### A worked example: density of states near the Fermi level and mean nearest-neighbour distance in films with (10-10) faces that contain carbon

We calculated the density of states near the Fermi level and mean nearest-neighbour distance of 12 films with (10-10) faces that contain carbon with PBEsol, running the calculations in Quantum ESPRESSO 7.5. The table gathers the results.

```
crystal	crystal structure	film	DOS within 0.2 eV of the Fermi level (states/eV per atom)	mean nearest-neighbour distance (Å)
Nb2CN(10-10)	P-3m1	10.4 Å	0.389	2.15
Ta3NbC2(10-10)	–	11 Å, Nb at the surface	0.591	2.15
Zr3CN2(10-10)	P-3m1	8.5 Å	0.334	2.14
HfTaC2(10-10)	R-3m	4.6 Å	0.566	2.08
Ta2NbCN2(10-10)	–	9 Å, C at the surface	0.425	2.04
HfTa2C3(10-10)	P-3m1	5.5 Å	0.551	2.03
SiC(10-10)	NiAs type	12.4 Å	0.365	2.00
TiMoC2(10-10)	R-3m	5.3 Å	0.547	1.98
VMoC2(10-10)	R-3m	5.2 Å	0.613	1.94
Ti3CN2(10-10)	P-3m1	5.2 Å	0.507	1.92
NbSiC2(10-10)	P6_3mc	8.3 Å	0.332	1.92
CsC8(10-10)	P6/mmm	8.6 Å	0.523	1.61
```

It is worth checking whether density of states near the Fermi level and mean nearest-neighbour distance are related. In this table they show no clear connection. Start by finding the ends of the range. VMoC2(10-10) has the highest density of states near the Fermi level in the table, 0.613 states/eV per atom, and NbSiC2(10-10) has the lowest density of states near the Fermi level, 0.332 states/eV per atom. If we take only the crystals that contain nitrogen, there are 4 of them, and their mean density of states near the Fermi level is 0.414 states/eV per atom. The remaining ones come to 0.511 states/eV per atom.